Calculation record: formation energy, band gap and volume per atom of crystals of space group I4mm

Listed below are 10 crystals of space group I4mm with their formation energy, band gap and volume per atom, calculated in the unnamed code at the r2SCAN+D3(BJ) level. The mean atomic mass follows from the chemical formula and is not a result of the calculations.

```
crystal,formation energy (eV/atom),band gap (eV),mean atomic mass (u),volume per atom (Å³)
GaCuO2,-0.9305,0.000,41.3,12.635
Sr3ZrRuO7,-2.8666,0.000,47.3,13.938
CaCdCu2Sn4O8,-1.3506,0.000,55.2,14.505
WSiO5,-2.3375,2.109,41.7,14.571
ZnSn3O4,-1.3421,1.520,60.7,16.714
TiWO5,-2.5393,1.094,44.5,17.204
WSnO5,-1.8459,2.667,54.6,18.395
HfWO5,-2.7237,2.005,63.2,19.111
Al4BiSb3,-0.0051,0.000,85.3,28.047
In4BiSb3,-0.0254,0.000,129.2,29.337
```

Of all entries, In4BiSb3 has the largest volume per atom (29.337 Å³) and GaCuO2 the smallest volume per atom (12.635 Å³). Across the table, the mean atomic mass mostly increases with the volume per atom. TiWO5 and CaCdCu2Sn4O8 depart from this tendency. The volume per atom of TiWO5 is larger (17.204 Å³ against 14.505 Å³), but its mean atomic mass is lower (44.5 u against 55.2 u). Likewise, WSiO5 has a larger volume per atom than Sr3ZrRuO7 (14.571 Å³ against 13.938 Å³) and still shows a lower mean atomic mass (41.7 u against 47.3 u).